Calculated volume per atom, density of states near the Fermi level and Fermi velocity for crystals that contain antimony

Here are 10 crystals that contain antimony with their volume per atom, density of states near the Fermi level and Fermi velocity. The values come from PBE calculations run in VASP 6.6.1.

```json
[
  {"crystal": "GaSbN2 (P-4m2)", "volume per atom (Å³)": 15.1, "DOS within 0.2 eV of the Fermi level (states/eV per atom)": 0.358, "mean Fermi velocity (×10⁵ m/s)": 4.0},
  {"crystal": "TiNiSb (half-Heusler)", "volume per atom (Å³)": 17.6, "DOS within 0.2 eV of the Fermi level (states/eV per atom)": 1.127, "mean Fermi velocity (×10⁵ m/s)": 2.4},
  {"crystal": "MoSb (WC type)", "volume per atom (Å³)": 20.0, "DOS within 0.2 eV of the Fermi level (states/eV per atom)": 0.503, "mean Fermi velocity (×10⁵ m/s)": 5.0},
  {"crystal": "WMoSb2 (P-6m2)", "volume per atom (Å³)": 20.0, "DOS within 0.2 eV of the Fermi level (states/eV per atom)": 0.515, "mean Fermi velocity (×10⁵ m/s)": 5.0},
  {"crystal": "AlInSbN (P3m1)", "volume per atom (Å³)": 22.3, "DOS within 0.2 eV of the Fermi level (states/eV per atom)": 0.222, "mean Fermi velocity (×10⁵ m/s)": 4.5},
  {"crystal": "GaSb (WC type)", "volume per atom (Å³)": 24.2, "DOS within 0.2 eV of the Fermi level (states/eV per atom)": 0.492, "mean Fermi velocity (×10⁵ m/s)": 11.0},
  {"crystal": "InAgSb2 (C2/m)", "volume per atom (Å³)": 25.7, "DOS within 0.2 eV of the Fermi level (states/eV per atom)": 0.488, "mean Fermi velocity (×10⁵ m/s)": 9.4},
  {"crystal": "InSb (WC type)", "volume per atom (Å³)": 27.7, "DOS within 0.2 eV of the Fermi level (states/eV per atom)": 0.530, "mean Fermi velocity (×10⁵ m/s)": 10.6},
  {"crystal": "Cd2SbI (P4/mmm)", "volume per atom (Å³)": 30.1, "DOS within 0.2 eV of the Fermi level (states/eV per atom)": 0.329, "mean Fermi velocity (×10⁵ m/s)": 8.6},
  {"crystal": "SnPbBiSb (R3m)", "volume per atom (Å³)": 34.7, "DOS within 0.2 eV of the Fermi level (states/eV per atom)": 0.534, "mean Fermi velocity (×10⁵ m/s)": 6.5}
]
```

The density of states near the Fermi level ranges from 0.222 states/eV per atom for AlInSbN up to 1.127 states/eV per atom for TiNiSb. I don't see any clear relation between the density of states near the Fermi level and the Fermi velocity in this table. Compare InSb (density of states near the Fermi level 0.530 states/eV per atom, Fermi velocity 10.6 ×10⁵ m/s) with SnPbBiSb (density of states near the Fermi level 0.534 states/eV per atom, Fermi velocity 6.5 ×10⁵ m/s): close in the first, clearly apart in the second.